The table below lists 10 crystals of space group R-3m that contain boron with their mean nearest-neighbour distance and Young's modulus, all calculated with PBEsol in VASP.

| crystal | mean nearest-neighbour distance (Å) | Young's modulus (GPa) |
|---|---|---|
| TaV2B6 | 1.933 | 555 |
| ZrV2B6 | 1.946 | 528 |
| TaAl2B6 | 1.949 | 361 |
| Ta2WB6 | 1.959 | 463 |
| Ti2NbB6 | 1.962 | 585 |
| Ta2MoB6 | 1.970 | 481 |
| Zr2TiB6 | 2.008 | 554 |
| Sc2ZrB6 | 2.044 | 494 |
| LuHf2B6 | 2.049 | 538 |
| YHf2B6 | 2.059 | 512 |

For the mean nearest-neighbour distance, the two extremes are YHf2B6, at 2.059 Å, and TaV2B6, at 1.933 Å. In this table, the mean nearest-neighbour distance and the Young's modulus show no clear relation to each other. The mean nearest-neighbour distance of Ta2WB6 (1.959 Å) is close to that of Ti2NbB6 (1.962 Å). Their Young's modulus, however, is quite different, 463 GPa for Ta2WB6 and 585 GPa for Ti2NbB6.